### Films with (100) faces that contain arsenic: calculated mean nearest-neighbour distance and surface energy

The table gives the mean nearest-neighbour distance and surface energy of 8 films with (100) faces that contain arsenic, all of which I computed at the PET-OMat-S level using UPET.

| crystal | crystal structure | film | mean nearest-neighbour distance (Å) | surface energy (J/m²) |
|---|---|---|---|---|
| AlIn2As3(100) | I-4m2 | 4.2 Å | 2.537 | 0.4 |
| Y4ScAs5(100) | I4/m | 9.0 Å | 2.765 | 0.9 |
| Al2GaAsN2(100) | I-4m2 | 8.4 Å | 1.992 | 0.8 |
| AlGa2As2N(100) | Imm2 | 5.6 Å | 2.189 | 0.7 |
| TaNbAsP(100) | Imm2 | 10.1 Å | 2.509 | 2.3 |
| YCuAs2(100) | P4/nmm | 5.8 Å | 2.624 | 1.1 |
| In5As2P3(100) | Imm2 | 8.6 Å | 2.580 | 0.5 |
| AlGa4SbAs4(100) | Imm2 | 4.1 Å | 2.450 | 0.4 |

For AlIn2As3(100) and TaNbAsP(100), the surface energies (0.4 J/m² and 2.3 J/m²) differ clearly, although the mean nearest-neighbour distances (2.537 Å and 2.509 Å) are nearly the same. No consistent trend links the mean nearest-neighbour distance to the surface energy among these crystals.